For 12 crystals of space group Imma that contain oxygen I calculated the density, band gap and lattice parameter a with r2SCAN, running the calculations in VASP. The table lists the results.

```
crystal   density (g/cm³)  band gap (eV)   a (Å)
ScAlO3               4.20           4.00  5.1199
NiBiO3               9.39           0.00  5.3257
CaTiO3               4.01           2.64  5.4307
ZnSnO2               5.20           1.73  5.4462
SrRuO3               6.45           0.00  5.5347
CaZrO3               4.53           4.19  5.7586
CrFe2O4              5.17           0.00  5.8404
ScZnAlO4             4.47           3.99  5.8456
InCuSnO4             6.69           0.00  6.0773
Cd3SiO               6.72           0.00  6.1605
SnSO                 4.97           1.30  6.6852
LiTaTeO6             5.12           3.02  7.2021
```

I see a tendency for crystals with a larger band gap to have a lower density, with some exceptions. Compare CaZrO3 with CaTiO3. With 4.19 eV against 2.64 eV, CaZrO3 has a larger band gap, yet its density of 4.53 g/cm³ is higher than the 4.01 g/cm³ of CaTiO3.